I ran LDA calculations in GPAW 26.7.0 for 8 crystals that contain selenium, and the table gives their effective hole mass and band gap. Before these calculations, I relaxed the crystal structures with PBE+D3(BJ). Mean atomic masses are taken from the formulas and are not calculated results.

\begin{tabular}{lrrr}
\hline
crystal & hole mass (mₑ) & mean atomic mass (u) & band gap (eV) \\
\hline
W4Se3S5 (P3m1) & 0.9 & 94.38 & 0.57 \\
Sn3Se5S (R3) & 0.5 & 87.01 & 0.33 \\
Sn3Se2S4 (Cm) & 1.1 & 71.37 & 0.71 \\
Bi2SeSCl2 (Pmc2\_1) & 0.8 & 99.98 & 1.54 \\
MoSe2 (R3m) & 0.9 & 84.63 & 0.68 \\
HfSn3Se6S2 (P3m1) & 1.3 & 89.38 & 0.44 \\
AlGaIn4Se3S3 (Cm) & 0.4 & 74.09 & 1.21 \\
Ga4Se3S (P-6m2) & 0.2 & 68.48 & 0.60 \\
\hline
\end{tabular}

Knowing the band gap of a crystal in this set says little about its effective hole mass. Crystals that contain tin (3 of them) average 0.49 eV in band gap, while the others average 0.92 eV.